Calculated Young's modulus, mean nearest-neighbour distance, Debye temperature and longitudinal speed of sound of crystals that contain niobium

We ran r2SCAN calculations in the unnamed plane-wave code for 18 crystals that contain niobium and report their Young's modulus, mean nearest-neighbour distance, Debye temperature and longitudinal speed of sound in the following table.

```
crystal	Young's modulus (GPa)	mean nearest-neighbour distance (Å)	elastic Debye temperature (K)	longitudinal speed of sound (km/s)
AgNbO3 (Fd-3m)	156.77	2.107	441.2	6.04
NbAs (NiAs type)	163.40	2.640	358.6	5.52
LuNbO4 (P2/c)	182.06	1.960	436.0	5.76
Ta2NbGe3 (P-3m1)	192.23	2.614	339.2	4.97
NbZn3 (Cu3Au type)	202.05	2.758	424.8	5.49
NbPt3 (Cu3Au type)	212.24	2.810	278.7	4.55
LuNbGe2O8 (I-4m2)	232.97	1.810	546.4	7.12
Nb2Si2C3 (I4/mmm)	250.99	2.089	603.4	7.62
NbMo3 (P2/m)	280.12	2.747	435.2	6.31
Nb3Al2WC2 (P3m1)	308.68	2.325	541.7	6.76
Ta4NbP5 (P-6m2)	317.77	2.534	465.8	6.08
Ta4NbC5 (P-6m2)	347.34	2.265	477.9	6.14
NbW4 (R-3m)	352.64	2.750	371.9	5.27
NbCo6Mo (P-6m2)	360.88	2.459	556.5	6.86
Nb2W2C3 (I4/mmm)	422.28	2.135	547.7	6.66
Ti3NbN4 (Cmmm)	474.52	2.120	857.7	9.50
TaNbV2C4 (P4/mmm)	528.88	2.155	761.5	8.37
TiTaNb2C4 (I-4m2)	542.71	2.198	750.0	8.33
```

Ti3NbN4 has the highest Debye temperature in the table, 857.7 K, and NbPt3 the lowest, 278.7 K. In most cases, the crystal with the higher Debye temperature also has the higher longitudinal speed of sound. Compare AgNbO3 and NbMo3: AgNbO3 has a higher Debye temperature, 441.2 K against 435.2 K, and still its longitudinal speed of sound of 6.04 km/s is lower than the 6.31 km/s of NbMo3. If we take only the 6 crystals that contain carbon, the mean Debye temperature is 613.7 K, compared with 459.3 K for the remaining ones. These results say nothing about whether every crystal listed can actually be made. Some of them exist only on paper.